For 15 point defects in crystals that contain oxygen, the maximum gap near the Fermi level and maximum atomic spin moment were calculated with PBEsol, using the unnamed plane-wave code, and the results are collected in the following table.

| crystal | crystal structure | defect | max. gap near the Fermi level (eV) | max. spin moment of an atom (μB) |
|---|---|---|---|---|
| Ba2LaNbO6 | C2/m | 25% Sn | 3.1 | 0.077 |
| TaGaO4 | P2/c | P-doped, cell of 24 atoms | 1.3 | 0.119 |
| AlHO2 | Pa-3 | P-doped, cell of 32 atoms | 2.3 | 0.158 |
| Cd2SiGeO6 | R3 | Cd-on-Ge antisite, cell of 40 atoms | 1.4 | 0.214 |
| TaNbAl2O8 | Cm | Zn-doped, cell of 36 atoms | 3.3 | 0.250 |
| CdSO4 | Pmn2_1 | P-doped, cell of 24 atoms | 1.0 | 0.325 |
| ScGaIn2O6 | R3 | Sc vacancy, cell of 39 atoms | 2.2 | 0.394 |
| LiH3C3N3ClO3 | R3m | Se-doped, cell of 56 atoms | 3.0 | 0.407 |
| NbGaO4 | P2/c | Mo-doped, cell of 48 atoms | 2.4 | 0.492 |
| Ta2O5 | Cmmm | 5% N, +0.8% biaxial strain in the (001) plane | 1.1 | 0.501 |
| Na4SeSO8 | F222 | N-doped, cell of 28 atoms | 2.7 | 0.510 |
| LaOF | R-3m | La vacancy, cell of 23 atoms | 4.6 | 0.554 |
| ZnCO3 | R-3c | C vacancy, cell of 39 atoms | 2.3 | 0.996 |
| Ca2Ti2MnO8 | C2/m | H interstitial, cell of 27 atoms | 1.1 | 2.340 |
| Ta2NiO6 | P4_2/mnm | 25% Cr | 0.7 | 2.494 |

No clear relation between the maximum gap near the Fermi level and the maximum atomic spin moment can be seen in this table. The table may be divided into the 3 crystals that contain niobium and the others. The mean maximum gap near the Fermi level is 2.9 eV in the first group and 2.0 eV in the second. At one end of the range lies the La vacancy in LaOF, whose maximum gap near the Fermi level of 4.6 eV is the largest in the table. At the other end lies Ta2NiO6 with 25% Cr, with 0.7 eV.